Lattice parameters a of crystals of space group R32 that contain molybdenum, calculated

The table gives lattice parameters a of 6 crystals of space group R32 that contain molybdenum. These are calculated values, obtained with PBEsol in Quantum ESPRESSO 7.5. The mean atomic mass is not a calculated result. It follows from the formula.

\begin{tabular}{lrr}
\hline
crystal & a (Å) & mean atomic mass (u) \\
\hline
VMo2N3 & 4.8600 & 47.48 \\
Hf3Mo3Sn2 & 7.5049 & 132.59 \\
Ru5Mo3 & 6.8060 & 99.15 \\
Ta5Mo3 & 7.3175 & 149.07 \\
Al2Ru3Mo3 & 6.8821 & 80.63 \\
CrMo2N3 & 4.8246 & 47.65 \\
\hline
\end{tabular}

The lattice parameter a ranges from 4.8246 Å for CrMo2N3 to 7.5049 Å for Hf3Mo3Sn2. In most cases, a higher mean atomic mass goes with a larger lattice parameter a. Ru5Mo3 and Al2Ru3Mo3 do not fit. With 99.15 u against 80.63 u, Ru5Mo3 has the higher mean atomic mass. Its lattice parameter a, 6.8060 Å, is nonetheless smaller than that of Al2Ru3Mo3, 6.8821 Å.